# Computed lattice parameter a and minimum direct gap for crystals of space group P2 that contain oxygen

The following table gives the lattice parameter a and minimum direct gap of 13 crystals of space group P2 that contain oxygen, as calculated with r2SCAN in VASP 6.6.1.

```
crystal     a (Å)  minimum direct gap (eV)
LaScTaNbO8  5.109                    4.153
ZrSiGeO6    5.313                    5.264
LaYTaNbO8   5.210                    4.166
Hf2TiGeO8   5.428                    3.509
LuScTa2O8   4.895                    4.694
SiGeSnO6    5.344                    3.604
ScTa2AlO8   4.657                    4.303
TiSiGeO6    5.276                    4.837
TaAl2PO8    4.357                    4.109
ZrHf2SiO8   5.442                    4.229
MgZnMo2O8   4.686                    2.740
LuTa2AlO8   4.730                    4.442
Zr2HfTiO8   5.578                    3.434
```

Of the crystals in the table, Zr2HfTiO8 had the largest lattice parameter a, at 5.578 Å, and TaAl2PO8 the smallest, at 4.357 Å. No clear relation between the lattice parameter a and the minimum direct gap was evident in this table. A mean lattice parameter a of 4.581 Å was found for the 3 crystals that contain aluminium, and one of 5.228 Å for the rest.